Point defects in crystals that contain silver: calculated density of states near the Fermi level, distance to the site's neighbours and change in volume per atom

Using the unnamed code with HSE06, density of states near the Fermi level, distance to the site's neighbours and change in volume per atom were calculated for 8 point defects in crystals that contain silver. The table gives the results.

| crystal | crystal structure | defect | DOS within 0.4 eV of the Fermi level (states/eV per atom) | mean distance to neighbours (Å) | change in volume (%) |
|---|---|---|---|---|---|
| Ag3Pt | Cu3Au type | Ni-doped, cell of 32 atoms | 0.259 | 2.84 | -0.7 |
| AgBF5 | P4/n | 10% O | 0.208 | 1.96 | -2.4 |
| AgAu3 | I4/mmm | In-doped, cell of 32 atoms | 0.238 | 2.94 | 0.6 |
| AgPtBi2 | P-3m1 | Mg-doped, cell of 36 atoms | 0.296 | 2.87 | -1.0 |
| In2Ag | I4/mcm | 25% Cd | 0.342 | 3.02 | 2.3 |
| Ag | P6_3/mmc | Zn-doped, cell of 36 atoms | 0.213 | 2.90 | -0.5 |
| Ag3Au | I4/mmm | In-doped, cell of 32 atoms | 0.234 | 2.95 | 0.8 |
| BaMgAgGe2 | I-4m2 | Si-doped, cell of 25 atoms | 0.240 | 2.67 | -0.5 |

In general, change in volume per atom and distance to the site's neighbours go up together here, with a few departures. Compare Si-doped BaMgAgGe2 with Mg-doped AgPtBi2. The change in volume per atom of Si-doped BaMgAgGe2 is -0.5 %, that of Mg-doped AgPtBi2 -1.0 %, and yet the distance to the site's neighbours of Si-doped BaMgAgGe2 (2.67 Å) is smaller than that of Mg-doped AgPtBi2 (2.87 Å).